Below are surface energy, minimum direct gap and ionisation energy for 15 films that contain selenium. The values were computed with HSE06, using VASP 6.6.1.

| crystal | crystal structure | film | surface energy (J/m²) | minimum direct gap (eV) | ionisation energy (eV) |
|---|---|---|---|---|---|
| Ag2SiSe3(100) | Cmc2_1 | 18.0 Å | 0.08 | 2.02 | 6.0 |
| CdSn4Se5(110) | I4/m | 13.2 Å | 0.14 | 1.17 | 4.5 |
| CdHg2Se2S(100) | Cmc2_1 | 19.2 Å | 0.14 | 1.21 | 6.1 |
| SrAlGaSe4(100) | P4/nbm | 3.8 Å | 0.22 | 3.46 | 6.4 |
| CuBSe2(110) | I-42d | 9.3 Å | 0.25 | 2.28 | 5.8 |
| Cd2SeS(110) | I-42d | 4.2 Å | 0.28 | 2.95 | 6.4 |
| Zn3Hg2Se5(100) | Imm2 | 6.2 Å | 0.29 | 2.19 | 6.1 |
| Sr5TeSe4(001) | I4/m | 6.3 Å | 0.32 | 3.28 | 5.1 |
| Cd3Hg2SeS4(100) | I-4m2 | 6.3 Å | 0.33 | 1.87 | 5.9 |
| InHgPSe(11-20) | R3m | 12.6 Å | 0.38 | 1.39 | 5.8 |
| GaCdSbSe(11-20) | R3m | 19.4 Å | 0.39 | 1.35 | 5.3 |
| Mg2CdSe3(010) | Cc | 19.0 Å | 0.41 | 3.01 | 6.7 |
| ScInSe2(11-20) | R3m | 9.6 Å | 0.47 | 1.44 | 5.0 |
| AlCdAsSe(11-20) | R3m | 6.2 Å | 0.54 | 1.81 | 5.9 |
| ZnAlAsSe(11-20) | R3m | 8.0 Å | 0.58 | 2.83 | 6.1 |

- In this table, minimum direct gap does not follow surface energy in any clear way.
- The surface energy of ZnAlAsSe(11-20), 0.58 J/m², is the highest in the table. That of Ag2SiSe3(100), 0.08 J/m², is the lowest.
- The 3 crystals that contain aluminium have a mean surface energy of 0.45 J/m², the others one of 0.29 J/m².